### Crystals that contain gallium: minimum optical phonon frequency, elastic constant C12, mean nearest-neighbour distance and Debye temperature

The table lists minimum optical phonon frequency, elastic constant C12, mean nearest-neighbour distance and Debye temperature for 9 crystals that contain gallium, calculated with SevenNet-l3i5 in SevenNet 0.13.0.

| crystal | structure | min. optical phonon at Γ (cm⁻¹) | C12 (GPa) | mean nearest-neighbour distance (Å) | elastic Debye temperature (K) |
|---|---|---|---|---|---|
| AlGaIn2Sb4 | R3m | 25.70 | 26.73 | 2.75 | 175.87 |
| Ga7Sb2As5 | R3m | 27.53 | 37.90 | 2.51 | 253.77 |
| Y2GaN3 | P3m1 | 47.81 | 86.52 | 2.13 | 262.28 |
| ZnGaCu2 | P4/mmm | 99.07 | 96.74 | 2.63 | 188.76 |
| Ti2GaN | R3m | 104.25 | 104.08 | 2.26 | 468.25 |
| GaInCu2O5 | P6_3/mmc | 36.04 | 130.88 | 1.98 | 324.54 |
| GaIn2BiO6 | R3 | 97.17 | 132.03 | 2.10 | 365.07 |
| Mg3AlGaO6 | R3m | 77.93 | 151.21 | 1.96 | 545.30 |
| AlGaCoPd | P4mm | 66.84 | 151.24 | 2.53 | 301.09 |

- Elastic constant C12: maximum 151.24 GPa (AlGaCoPd), minimum 26.73 GPa (AlGaIn2Sb4).
- The table shows a tendency toward a higher Debye temperature in crystals with a higher elastic constant C12.
- Compare AlGaCoPd and Ti2GaN: elastic constant C12 151.24 GPa against 104.08 GPa, Debye temperature 301.09 K against 468.25 K. Here the higher elastic constant C12 comes with a Debye temperature that is lower.
- For Mg3AlGaO6 and AlGaCoPd, elastic constant C12 is almost the same (151.21 GPa, 151.24 GPa), while Debye temperature is clearly not (545.30 K, 301.09 K).

Some of these crystals exist only on paper. The calculations do not show whether each can be made.